## Results for crystals that contain cobalt: net spin moments per atom

Calculations with PBE in VASP 6.6.1 have given us the net spin moments per atom of 16 crystals that contain cobalt, which are set out in the table below. Structural relaxation had already been carried out with PBEsol before these values were calculated. The mean atomic mass depends only on the formula, so it is not an outcome of the calculations.

```
crystal             mean atomic mass (u)  net moment per atom (μB)
AlCo (NiAs type)                      43                      0.30
MnCo3Ni3Pt (P-4m2)                    75                      1.17
CoNi5Cu2 (Pm)                         60                      0.53
Fe4CoNi (Pm)                          57                      2.07
Cr2CoO4 (spinel)                      32                      0.43
LaYCo4Au4As4 (Pm)                    111                      0.09
YCo4Ni (Cmmm)                         64                      0.97
YCo2Au2As2 (Pm)                      107                      0.04
CoIr (R-3m)                          126                      0.00
Co5NiCu2 (P2/m)                       60                      1.05
Al2CoAg (P4/mmm)                      55                      0.13
Co3Ge2 (P-6m2)                        64                      0.39
HfCoPt6 (P4/mmm)                     176                      0.00
AlFeCo2 (Cmmm)                        50                      1.24
CoCuPtMo9 (P4mm)                      98                      0.04
MnCoSb6 (C2/m)                       106                      0.25
```

The mean net spin moment per atom of the 5 crystals that contain nickel is 1.16 μB. The crystals that remain have a mean net spin moment per atom of 0.26 μB. As the net spin moment per atom becomes larger, the mean atomic mass generally becomes lower, though a few crystals may depart from this pattern. Against this trend, MnCo3Ni3Pt combines a larger net spin moment per atom than AlCo (1.17 μB versus 0.30 μB) with a mean atomic mass that is higher (75 u versus 43 u).